Crystals of space group Cm that contain lead: Young's modulus and Debye temperature

This covers 14 crystals of space group Cm that contain lead. For each one the table gives Young's modulus and Debye temperature, calculated with MACE-MPA-0 in MACE 0.3.16.

| crystal | Young's modulus (GPa) | elastic Debye temperature (K) |
|---|---|---|
| GeSnPb3 | 21.1 | 103 |
| ZnPb2Se2S | 16.7 | 110 |
| GeSn2Pb3 | 22.9 | 110 |
| ZrSnPb2Se6 | 16.3 | 111 |
| Sn4Pb2Se5S | 50.9 | 190 |
| SnPbBiSbCl2O4 | 44.2 | 196 |
| Cu4Hg2GePbSe2S6 | 45.5 | 199 |
| Si5GePb2 | 42.7 | 199 |
| Si4Ge4SnPb3 | 50.9 | 201 |
| Si2Ge2SnPb | 54.2 | 216 |
| Si4Ge4Sn3Pb | 61.5 | 240 |
| Ti2SnPb3O9 | 98.7 | 309 |
| Zr2SnPb3O9 | 127.3 | 335 |
| Si10GePb | 96.2 | 386 |

For Young's modulus, Zr2SnPb3O9 is at the top with 127.3 GPa. ZrSnPb2Se6 is at the bottom with 16.3 GPa. Young's modulus and Debye temperature tend to go together. Where the Young's modulus is higher, the Debye temperature is usually higher too.

Compare Sn4Pb2Se5S with Si5GePb2. Sn4Pb2Se5S has a higher Young's modulus (50.9 GPa against 42.7 GPa). Its Debye temperature, though, is lower: 190 K against 199 K. GeSnPb3 and ZrSnPb2Se6 are another exception. GeSnPb3 has the higher Young's modulus, 21.1 GPa against 16.3 GPa. Still, its Debye temperature is lower, 103 K against 111 K. Of these crystals, 3 contain oxygen. Their mean Young's modulus is 90.1 GPa, against 43.5 GPa for the rest.

These calculations do not show whether all of these crystals can be made. Some exist only on paper.